## Computed band gap, lattice parameter b and volume per atom for crystals of space group Cm that contain nitrogen

Values for band gap, lattice parameter b and volume per atom of 9 crystals of space group Cm that contain nitrogen come from PBE+D3(BJ) calculations run in CP2K 2026.2.

| crystal | band gap (eV) | b (Å) | volume per atom (Å³) |
|---|---|---|---|
| Al3InN4 | 2.27 | 3.208 | 11.7 |
| Al4GaInN6 | 2.42 | 3.187 | 11.4 |
| Al4Ga4P7N | 0.33 | 3.785 | 19.0 |
| Ga2In4As3N3 | 0.00 | 3.887 | 19.9 |
| AlB3N4 | 4.70 | 2.681 | 7.0 |
| Al3BN4 | 4.04 | 2.984 | 9.3 |
| GaB3Sb2N2 | 0.00 | 2.703 | 15.0 |
| Al3In2As4N | 0.00 | 3.985 | 22.1 |
| GaB3P2N2 | 0.00 | 2.517 | 12.0 |

A larger volume per atom usually goes with a smaller band gap. Compare Al4Ga4P7N and GaB3P2N2: the volume per atom of Al4Ga4P7N is larger (19.0 Å³ against 12.0 Å³), while its band gap is larger (0.33 eV against 0.00 eV). The volume per atom ranges from 7.0 Å³ for AlB3N4 to 22.1 Å³ for Al3In2As4N.